Below are the calculated minimum direct gap, surface energy and ionisation energy of 7 films that contain magnesium. All values come from r2SCAN calculations in GPAW 26.7.0.

| crystal | crystal structure | film | minimum direct gap (eV) | surface energy (J/m²) | ionisation energy (eV) |
|---|---|---|---|---|---|
| Mg2Si(110) | antifluorite | 4.5 Å | 0.86 | 0.82 | 3.9 |
| MgZnO2(10-10) | R-3m | 5.2 Å | 1.01 | 1.91 | 4.0 |
| Mg3SnPb2Se6(010) | C2/m | 12.4 Å | 1.15 | 0.43 | 4.4 |
| SrMgSe2(110) | P4/mmm | 11.8 Å | 1.79 | 0.24 | 4.7 |
| MgGeP2(110) | I-42d | 8.2 Å | 1.28 | 0.82 | 5.6 |
| MgBeSe2(11-20) | P3m1 | 5.8 Å | 3.37 | 0.39 | 6.1 |
| Mg3HgSe2S2(11-20) | P3m1 | 6.2 Å | 2.52 | 0.50 | 6.1 |

- In this set, Mg2Si(110) has the smallest minimum direct gap, 0.86 eV, and MgBeSe2(11-20) the largest, 3.37 eV.
- In general, the minimum direct gap is larger where the ionisation energy is higher.
- MgGeP2(110) and SrMgSe2(110) run against this tendency. The ionisation energy is 5.6 eV for MgGeP2(110) and 4.7 eV for SrMgSe2(110), but the minimum direct gap of MgGeP2(110), 1.28 eV, is smaller than that of SrMgSe2(110), 1.79 eV.
- Of the crystals in the table, 4 contain selenium. Their mean minimum direct gap is 2.21 eV, while the others average 1.05 eV.